Heat capacity at 300 K, volume per atom, linear thermal expansion coefficient at 300 K and bulk modulus across a set of crystals of space group Fm-3m

These 11 crystals of space group Fm-3m are listed with their heat capacity at 300 K, volume per atom, linear thermal expansion coefficient at 300 K and bulk modulus, which we calculated with PBEsol in VASP.

```
crystal    isobaric heat capacity at 300 K (J/(K·mol of atoms))  volume per atom (Å³)  linear thermal expansion at 300 K (×10⁻⁶/K)  bulk modulus (GPa)
Ta3Au                                                     25.15                  17.4                                            7                 216
NbV3                                                      24.81                  14.1                                            8                 189
NaLi3                                                     24.63                  24.2                                           44                  12
Nb3Mo                                                     24.43                  16.8                                            7                 207
TaW3                                                      24.10                  16.1                                            5                 297
V3W                                                       24.06                  13.6                                            7                 228
V3Cr                                                      23.83                  12.4                                            8                 217
TaMo3                                                     23.71                  15.8                                            5                 265
NaTl2RhF6                                                 23.52                  15.1                                           34                  50
LiScAl6                                                   22.95                  16.6                                           15                  80
Ba2ZnMoO6                                                 20.93                  13.2                                           11                 142
```

Crystals with a higher bulk modulus tend to have a smaller linear thermal expansion coefficient at 300 K, though not in every case. Compare V3Cr and Nb3Mo. The bulk modulus of V3Cr is higher (217 GPa against 207 GPa), but its linear thermal expansion coefficient at 300 K is larger (8 ×10⁻⁶/K against 7 ×10⁻⁶/K). Averaged over the 3 crystals that contain tantalum, the bulk modulus is 259 GPa, against 141 GPa for the rest. TaW3 has the highest bulk modulus in the table, 297 GPa, while NaLi3 has the lowest, 12 GPa.